The table below lists the minimum direct gaps of 12 crystals that contain silicon, which I calculated with revPBE in Quantum ESPRESSO. The crystal structures were relaxed beforehand with PBEsol. Mean atomic mass is fixed by the formula, so it is not a result of these calculations.

| crystal | mean atomic mass (u) | minimum direct gap (eV) |
|---|---|---|
| FeSi (P2_13) | 42.0 | 0.2 |
| Si7Ge2Sn (R3m) | 46.1 | 0.5 |
| Si3Ge (R3m) | 39.2 | 1.2 |
| ZrSiO4 (Cmmm) | 30.6 | 1.5 |
| SiGe (zinc blende) | 50.4 | 1.6 |
| Hf2SiPbO8 (I-4m2) | 60.0 | 2.3 |
| SnSiO4 (Pnc2) | 35.1 | 2.6 |
| SiGeO4 (Cmmm) | 27.5 | 3.2 |
| Si2GeN4 (Cc) | 26.4 | 3.6 |
| SiC (wurtzite) | 20.0 | 4.0 |
| TiSi3O8 (P3m1) | 21.7 | 4.5 |
| ZrSi2O6 (C2) | 27.0 | 5.7 |

The minimum direct gap ranges from 0.2 eV for FeSi to 5.7 eV for ZrSi2O6. I see a tendency for the mean atomic mass to run against the minimum direct gap: where the minimum direct gap is larger, the mean atomic mass is mostly lower. Not every crystal fits. Compared with FeSi, Hf2SiPbO8 has a larger minimum direct gap (2.3 eV versus 0.2 eV) but a higher mean atomic mass (60.0 u versus 42.0 u). The same happens with SiGe and Si3Ge. Although SiGe has the larger minimum direct gap (1.6 eV versus 1.2 eV), its mean atomic mass is higher: 50.4 u against 39.2 u for Si3Ge.